The table below lists the Young's modulus, maximum zone-centre phonon frequency without LO shift and minimum optical phonon frequency of 7 crystals of two elements, calculated with revPBE+D3(BJ) in CP2K.

| crystal | structure | Young's modulus (GPa) | max. phonon at Γ, no LO shift (cm⁻¹) | min. optical phonon at Γ (cm⁻¹) |
|---|---|---|---|---|
| BN | wurtzite | 899 | 1134.2 | 480 |
| ZnO | wurtzite | 100 | 546.6 | 89 |
| InTe | P6_3/mmc | 38 | 212.4 | 21 |
| AlSb | wurtzite | 78 | 335.2 | 44 |
| InSe | P6_3/mmc | 40 | 231.2 | 17 |
| SiO2 | rutile | 539 | 962.5 | 286 |
| GaN | wurtzite | 262 | 681.8 | 169 |

If you rank the crystals by Young's modulus and then by maximum zone-centre phonon frequency without LO shift, you get the same ranking both times. Of all the crystals here, BN has the highest Young's modulus (899 GPa), while InTe has the lowest (38 GPa).